Screening results: maximum zone-centre phonon frequency without LO shift, minimum optical phonon frequency and density for crystals that contain arsenic

We ran PBEsol calculations in VASP for 17 crystals that contain arsenic. The table gives the resulting maximum zone-centre phonon frequency without LO shift, minimum optical phonon frequency and density for each of them.

```
crystal	max. phonon at Γ, no LO shift (cm⁻¹)	min. optical phonon at Γ (cm⁻¹)	density (g/cm³)
LiAsO3 (R-3)	713.69	199.94	4.5
AgAs (NiAs type)	199.65	84.20	7.8
MgCd2AsP (P3m1)	218.63	74.08	5.6
GaInAsP (Pmn2_1)	348.91	60.13	5.0
Mg2AsCl (R3m)	324.06	58.33	2.5
AlBiAsP (Pmm2)	399.38	56.30	5.2
Al4GaAs2P3 (R3m)	450.81	55.35	3.3
Al2InAs2P (P3m1)	413.40	47.10	4.1
RbMg4As2P (P4/mmm)	319.28	42.84	3.0
SrHgAsBr (Pmm2)	216.36	42.24	6.3
Al2Ga2Sb3As (R3m)	350.32	38.41	4.8
GaTlAsP (P3m1)	291.89	36.90	6.4
SrHg2As2 (R-3m)	167.51	35.85	7.8
Ga6Sb2AsP3 (P3m1)	358.16	35.44	4.9
SrIn2As2 (P6_3/mmc)	205.17	31.41	5.5
BaNi2SbAs (I4mm)	236.78	-56.21	7.2
CsIn2Ag2As3 (P-4m2)	188.59	-82.11	6.4
```

LiAsO3 stands out with the highest maximum zone-centre phonon frequency without LO shift in the table (713.69 cm⁻¹), and SrHg2As2 has the lowest maximum zone-centre phonon frequency without LO shift (167.51 cm⁻¹). As a rule, though not without exceptions, a crystal with a higher maximum zone-centre phonon frequency without LO shift in this table has a lower density. Not every crystal fits, though. AlBiAsP has a maximum zone-centre phonon frequency without LO shift of 399.38 cm⁻¹ against 319.28 cm⁻¹ for RbMg4As2P, but its density, at 5.2 g/cm³, is higher than the 3.0 g/cm³ of RbMg4As2P. We also see an exception in LiAsO3 compared with Mg2AsCl. At 713.69 cm⁻¹, LiAsO3 has a higher maximum zone-centre phonon frequency without LO shift than Mg2AsCl (324.06 cm⁻¹), but a higher density (4.5 g/cm³ against 2.5 g/cm³). The mean maximum zone-centre phonon frequency without LO shift is 196.35 cm⁻¹ among the 3 crystals that contain strontium and 343.82 cm⁻¹ among the rest. Some phonon frequencies in the table are negative. These are imaginary frequencies, and they tell us the structure is unstable in the form we computed.